Below are 6 point defects in crystals that contain silicon. For each one the maximum gap near the Fermi level and substitution energy were calculated with SG4, using VASP.

| crystal | crystal structure | defect | max. gap near the Fermi level (eV) | substitution energy (eV) |
|---|---|---|---|---|
| Sc2Si2O7 | C2/m | Lu-doped, cell of 33 atoms | 4.484 | −0.129 |
| SrSiO3 | cubic perovskite | Bi-doped, cell of 40 atoms | 3.399 | 6.877 |
| ScSiSe3 | – | Ge-doped, sheet, cell of 40 atoms | 1.075 | 0.473 |
| MgCu2SiSe4 | Pmn2_1 | S-doped, cell of 32 atoms | 0.952 | −0.363 |
| SiC | P6_3mc | Au-doped, cell of 32 atoms | 0.635 | 5.918 |
| ZnCuAgSiTe4 | I-4 | B-doped, cell of 32 atoms | 0.219 | 1.092 |

Compare the substitution energy with the maximum gap near the Fermi level. No clear pattern appears. Lu-doped Sc2Si2O7 has the largest maximum gap near the Fermi level in the table, 4.484 eV. The smallest maximum gap near the Fermi level belongs to B-doped ZnCuAgSiTe4, with 0.219 eV.